# Net spin moment per atom, density of states near the Fermi level and work function in a set of films that contain iron

The table below lists net spin moment per atom, density of states near the Fermi level and work function for 12 films that contain iron, all calculated with r2SCAN in the unnamed code. For the structures themselves, a prior relaxation with PBEsol was used.

```
crystal            crystal structure                    film  net moment per atom (μB)  DOS within 0.2 eV of the Fermi level (states/eV per atom)  work function (eV)
Mn2Fe3(001)                     Fmmm                   9.9 Å                       1.9                                                        1.0               5.020
Fe3Pt(111)                Cu3Au type                   8.5 Å                       2.3                                                        1.1               5.008
FeNi(100)                       C2/m                   4.1 Å                       1.8                                                        0.9               4.916
FeCo(001)                       Imma                   7.9 Å                       2.3                                                        0.6               4.899
Mn5Fe3Os2B10(100)                  –  7 Å, Os at the surface                       0.9                                                        0.5               4.888
FeGe(001)                      P2_13                   4.6 Å                       1.2                                                        0.6               4.586
Fe3Sn(0001)                 P6_3/mmc                   8.5 Å                       2.0                                                        0.8               4.569
Fe2Si(001)                    I4/mmm                   4.4 Å                       1.6                                                        0.7               4.546
FeCoNi(11-20)                   P3m1                   4.9 Å                       1.9                                                        0.8               4.351
MnFe2(10-10)                   P-3m1                   6.8 Å                       2.4                                                        0.8               4.037
FeNiB(010)                      Ima2                   7.5 Å                       0.9                                                        0.5               3.798
Sr3Fe2O5(010)                   Immm                   7.6 Å                       0.7                                                        0.2               1.731
```

For Sr3Fe2O5(010) the net spin moment per atom is 0.7 μB, the smallest in the set, whereas MnFe2(10-10) reaches 2.4 μB, the largest. In general, a larger net spin moment per atom comes with a higher density of states near the Fermi level in this table. FeCo(001) goes against this: its net spin moment per atom is larger than that of FeNi(100) (2.3 μB against 1.8 μB), yet its density of states near the Fermi level is lower, 0.6 states/eV per atom against 0.9 states/eV per atom.